Table of band gap and effective hole mass for crystals that contain arsenic

The table lists the calculated band gap and effective hole mass of 9 crystals that contain arsenic. All values were obtained with PBEsol in Quantum ESPRESSO.

```
crystal               band gap (eV)  hole mass (mₑ)
Li2SbAsO6 (R3)                  3.2           3.029
PbSbAsO6 (P-31c)                2.0           0.651
YAlAsN (P3m1)                   1.6           0.299
Al3As2P (Cm)                    1.3           0.265
Al2GaAsP2 (Cm)                  1.3           0.253
Al6Ga4In2As3P9 (P1)             1.2           0.233
Al3InSb2As2 (Fmm2)              0.5           0.133
Al2GaIn2As5 (Pm)                0.4           0.085
GaInAsP (I2_12_12_1)            0.4           0.075
```

Ordering the crystals by band gap shows that the effective hole mass is generally larger where the band gap is larger. The mean effective hole mass is 1.271 mₑ among the 3 crystals that contain antimony and 0.202 mₑ among the others. The effective hole mass ranges from 0.075 mₑ for GaInAsP to 3.029 mₑ for Li2SbAsO6.